We calculated the minimum direct gap, ionisation energy and electron affinity of 15 single layers with HSE06@PBE, using GPAW 26.7.0, and collected the results in this table. For the structures, we relied on a prior relaxation with PBE.

```
crystal,minimum direct gap (eV),ionisation energy (eV),electron affinity (eV)
Hg2WO4,4.14,7.236,3.222
As2S3,1.92,6.010,4.310
AlInCdSe4,1.24,5.532,4.327
In2Se3,1.23,6.665,5.624
Si4Sn2As3P3,2.35,5.837,3.599
WO2,2.61,6.742,4.587
SiPS3,2.43,5.846,3.675
Pt2SnS6,2.84,7.062,4.229
PbSe,1.72,4.813,3.096
Al3Se2S,2.78,6.432,3.673
MgH2O2,5.00,5.988,0.988
ZrSe2,2.18,6.068,4.689
S3Br,0.81,5.736,4.922
Y2S3,4.02,7.783,4.183
SnPbBr4,3.44,7.076,4.088
```

The ionisation energy and the minimum direct gap mostly move together, so a higher ionisation energy usually means a larger minimum direct gap. In2Se3 and Si4Sn2As3P3 go against the trend. With 6.665 eV against 5.837 eV, In2Se3 has the higher ionisation energy, yet its minimum direct gap of 1.23 eV is smaller than the 2.35 eV of Si4Sn2As3P3.